### Computed band gaps across crystals of space group P2/m

Using GPAW with r2SCAN, the band gaps were calculated for 10 crystals of space group P2/m, and the table below gives the values. Prior to the calculations reported here, each structure was relaxed with PBE. As for the mean atomic mass, it follows from the formula rather than from the calculations.

| crystal | band gap (eV) | mean atomic mass (u) |
|---|---|---|
| AlCu2Ag3 | 0.00 | 79.61 |
| BaLuAl4Ge4 | 0.00 | 71.07 |
| BaZrAl4Si2Ge2 | 0.00 | 53.79 |
| AlInCu2O4 | 1.23 | 41.61 |
| ScInCu2O4 | 1.51 | 43.86 |
| ScGaCu2O4 | 1.60 | 38.22 |
| ZnCo3F8 | 1.84 | 32.85 |
| ScAlCu2O4 | 2.25 | 32.88 |
| HfSi3O8 | 2.38 | 32.56 |
| Al5InN6 | 3.93 | 27.81 |

The band gap decreases steadily through ScAlCu2O4 2.25 eV, ScGaCu2O4 1.60 eV, ScInCu2O4 1.51 eV, where a single element descends its group. In most cases, a crystal with a larger band gap has a lower mean atomic mass. For ScInCu2O4 and AlInCu2O4 the tendency does not hold. With 1.51 eV, the band gap of ScInCu2O4 is larger than the 1.23 eV of AlInCu2O4, yet its mean atomic mass, 43.86 u, is higher than 41.61 u.